The Fermi velocity, density of states near the Fermi level and mean nearest-neighbour distance of crystals of three elements, calculated

Calculated values of Fermi velocity, density of states near the Fermi level and mean nearest-neighbour distance follow for 7 crystals of three elements. Method: PBEsol. Program: the unnamed code. Mean atomic mass is not a calculated result. It follows from the formula.

```
crystal	mean Fermi velocity (×10⁵ m/s)	DOS within 0.2 eV of the Fermi level (states/eV per atom)	mean atomic mass (u)	mean nearest-neighbour distance (Å)
TiAl2Cu (P-6m2)	3.971	0.4	41.34	2.629
ZrCrN2 (P4/mmm)	5.803	0.4	42.81	2.178
CrMoC2 (P4/mmm)	3.310	0.6	42.99	2.098
AlWN2 (P-3m1)	7.399	0.2	59.71	2.057
Mn2NiPd (P4/mmm)	4.329	0.6	68.75	2.541
Ti2AlIr (P4/mmm)	3.105	1.0	78.73	2.694
TaInS2 (P-6m2)	4.803	0.3	89.97	2.539
```

- AlWN2 has the highest Fermi velocity in the table, at 7.399 ×10⁵ m/s, and Ti2AlIr the lowest, at 3.105 ×10⁵ m/s.
- On the whole, the density of states near the Fermi level is lower where the Fermi velocity is higher.
- ZrCrN2 and TaInS2 are an exception. The Fermi velocity of ZrCrN2, 5.803 ×10⁵ m/s, exceeds that of TaInS2, 4.803 ×10⁵ m/s, yet the density of states near the Fermi level of ZrCrN2 is higher: 0.4 states/eV per atom against 0.3 states/eV per atom.